# Computed density and lattice parameter a for crystals of space group P-62m

Using optB86b-vdW in VASP 6.6.1, density and lattice parameter a were calculated for 6 crystals of space group P-62m, and the table gives the results. The column of mean atomic mass follows from the formula alone.

| crystal | mean atomic mass (u) | density (g/cm³) | a (Å) |
|---|---|---|---|
| TaN | 97.48 | 14.17 | 5.21 |
| Ti3Co3Si2Ge | 49.91 | 6.33 | 6.01 |
| Ti3Co3Si2Sn | 55.03 | 6.55 | 6.08 |
| Ti3Co3Si2Pb | 64.86 | 7.53 | 6.16 |
| Sc2Si | 39.33 | 3.29 | 7.31 |
| Zr2Si | 70.18 | 5.95 | 7.35 |

Crystals with a higher density mostly have a smaller lattice parameter a, though not without exceptions. Compare Ti3Co3Si2Pb with Ti3Co3Si2Ge: Ti3Co3Si2Pb has the higher density, 7.53 g/cm³ against 6.33 g/cm³, and still its lattice parameter a (6.16 Å) is larger than that of Ti3Co3Si2Ge (6.01 Å). Step by step down the group, the lattice parameter a goes up: Ti3Co3Si2Ge 6.01 Å, Ti3Co3Si2Sn 6.08 Å, Ti3Co3Si2Pb 6.16 Å. With 7.35 Å, Zr2Si has the largest lattice parameter a in the table, while TaN has the smallest, 5.21 Å.